This table covers 6 films that contain praseodymium. The columns give surface energy, maximum atomic spin moment and mean nearest-neighbour distance, calculated with PBE in VASP.

```
crystal,crystal structure,film,surface energy (J/m²),max. spin moment of an atom (μB),mean nearest-neighbour distance (Å)
PrSbTe(100),P4/nmm,4.4 Å,0.45,2.0,3.034
Pr2O3(0001),P-3m1,6.0 Å,0.63,1.9,2.375
PrClO(100),P4/nmm,4.0 Å,0.25,1.9,2.465
PrCuO2(11-20),R-3m,3.7 Å,0.58,1.9,1.905
PrAg2Si2(100),I4/mmm,4.2 Å,1.15,2.1,2.571
PrHg2(11-20),P6/mmm,5.1 Å,0.72,2.4,3.270
```

Sorted by mean nearest-neighbour distance, the crystals show a mostly rising maximum atomic spin moment. A crystal with a larger mean nearest-neighbour distance usually has a larger maximum atomic spin moment. Compare PrSbTe(100) and PrAg2Si2(100). For PrSbTe(100), the mean nearest-neighbour distance is 3.034 Å, for PrAg2Si2(100) it is 2.571 Å. So the mean nearest-neighbour distance of PrSbTe(100) is larger. But the maximum atomic spin moment of PrSbTe(100), 2.0 μB, is smaller than that of PrAg2Si2(100), 2.1 μB. The crystals that contain oxygen number 3. Their maximum atomic spin moment is 1.9 μB on average, against 2.2 μB for the others.